The table covers 10 crystals that contain sulfur. For each one it lists the mean nearest-neighbour distance and longitudinal speed of sound, as calculated in MACE with MACE-MPA-0.

| crystal | structure | mean nearest-neighbour distance (Å) | longitudinal speed of sound (km/s) |
|---|---|---|---|
| Rb4VS4 | P-43m | 2.725 | 2.2 |
| Cs8TeSeS2 | C2/m | 3.606 | 2.6 |
| Pb8Te6SeS | P-1 | 3.164 | 2.9 |
| GdAgS2 | R3m | 2.581 | 3.1 |
| Cd6TeSe4S | Cm | 2.671 | 3.3 |
| Al2Ag2Se3S | C2 | 2.419 | 4.0 |
| HfTiS4 | Pc | 2.478 | 4.7 |
| Mg7Se6S | Imm2 | 2.566 | 5.0 |
| Al2GaInS6 | Cm | 2.328 | 5.4 |
| Mg2SeS | R-3m | 2.664 | 6.1 |

As a rule, the crystals with a higher longitudinal speed of sound have a smaller mean nearest-neighbour distance, though the rule is not strict. A counterexample is Mg2SeS, which has a higher longitudinal speed of sound than Al2Ag2Se3S (6.1 km/s against 4.0 km/s) and still a mean nearest-neighbour distance that is larger (2.664 Å against 2.419 Å).